The table below lists the effective electron mass, elastic constant C13 and elastic constant C44 of 19 crystals that contain cadmium. All values were calculated with PBEsol in Quantum ESPRESSO 7.5. These results say nothing about whether each crystal can be made in practice. A few of them exist only on paper.

| crystal | structure | electron mass (mₑ) | C13 (GPa) | C44 (GPa) |
|---|---|---|---|---|
| K2CdH4 | I4/mmm | 0.365 | 14.6 | 14.1 |
| Zn2CdBr4F2 | I4/mmm | 0.251 | 16.2 | 7.9 |
| MgCdTe2 | R3m | 0.106 | 26.7 | 11.0 |
| MgCdTe2 | P3m1 | 0.110 | 26.9 | 10.3 |
| Ga2CdSe4 | I-4 | 0.129 | 31.7 | 30.5 |
| MgCdSe2 | P3m1 | 0.121 | 35.7 | 12.7 |
| Cd2SeS | P3m1 | 0.077 | 41.1 | 13.6 |
| Cd3HgSeS3 | P3m1 | 0.048 | 42.5 | 13.6 |
| Cd3SeS2 | I-4m2 | 0.084 | 52.0 | 24.3 |
| Cd3HgS4 | P-4m2 | 0.068 | 54.8 | 25.4 |
| BaCdF4 | R-3m | 0.530 | 66.5 | 30.3 |
| SrCdF4 | R-3m | 0.528 | 71.2 | 38.3 |
| CdCO3 | R-3c | 0.584 | 78.7 | 33.9 |
| CdP2O6 | P-31m | 0.366 | 82.7 | 49.6 |
| Cd2HgF6 | P-3m1 | 0.369 | 94.4 | 36.6 |
| Mg2ZnCdO4 | R-3m | 0.253 | 98.1 | 63.3 |
| MgZn2CdO4 | P3m1 | 0.148 | 100.8 | 24.2 |
| Sc2CdO4 | R3m | 0.451 | 101.7 | 20.6 |
| ZrCdO3 | R32 | 0.365 | 104.8 | 37.4 |

The elastic constant C44 and the elastic constant C13 tend to go together here. In most cases, a crystal whose elastic constant C44 is higher also has an elastic constant C13 that is higher, although there can be exceptions. One exception is given by SrCdF4 and Sc2CdO4, with values of elastic constant C44 of 38.3 GPa and 20.6 GPa and values of elastic constant C13 of 71.2 GPa and 101.7 GPa. Here the crystal with the higher elastic constant C44, SrCdF4, has the lower elastic constant C13. On average, the elastic constant C44 is 38.2 GPa for the 6 crystals that contain oxygen and 20.7 GPa for all the others.